Each row gives one of 16 crystals that contain nitrogen. The columns hold the Young's modulus, density of states near the Fermi level, elastic constant C33 and elastic constant C12, as calculated with PBE in VASP.

\begin{tabular}{lrrrrr}
\hline
crystal & structure & Young's modulus (GPa) & DOS within 0.2 eV of the Fermi level (states/eV per atom) & C33 (GPa) & C12 (GPa) \\
\hline
HfVCN & P4/mmm & 425 & 0.66 & 652 & 165.9 \\
TiNb2N3 & I4/mmm & 400 & 0.47 & 636 & 270.1 \\
TcN & NiAs type & 421 & 0.65 & 584 & 142.5 \\
HfVN2 & P4/mmm & 376 & 0.71 & 548 & 200.7 \\
Zr2HfN3 & I4/mmm & 382 & 0.32 & 545 & 206.6 \\
Ti2AlN3 & P-3m1 & 445 & 0.27 & 536 & 155.5 \\
Zr2HfCN2 & I4mm & 417 & 0.26 & 505 & 169.3 \\
HfTi2N3 & P-3m1 & 421 & 0.37 & 459 & 129.7 \\
Mn6Ga2CN & P4/mmm & 316 & 0.75 & 444 & 108.8 \\
TaMoN & R3m & 202 & 0.62 & 427 & 218.6 \\
HfSiN2 & P4/mmm & 177 & 0.40 & 370 & 145.1 \\
GeSnN2 & R-3m & 176 & 0.28 & 215 & 96.5 \\
MgHg2N2 & P-3m1 & 86 & 0.47 & 139 & 58.3 \\
Li2PbPN & P4/mmm & 88 & 0.52 & 132 & 40.8 \\
Li2PbAsN & P4/mmm & 76 & 0.57 & 121 & 48.0 \\
GaIn2Sb2N & P3m1 & 52 & 0.21 & 99 & 35.0 \\
\hline
\end{tabular}

Of all entries, Ti2AlN3 shows the highest Young's modulus (445 GPa). The lowest Young's modulus belongs to GaIn2Sb2N (52 GPa). A higher elastic constant C33 usually goes with a higher Young's modulus here. This is a tendency, not a strict rule. TiNb2N3 has a higher elastic constant C33 than Ti2AlN3, at 636 GPa against 536 GPa. Yet its Young's modulus is lower, at 400 GPa against 445 GPa.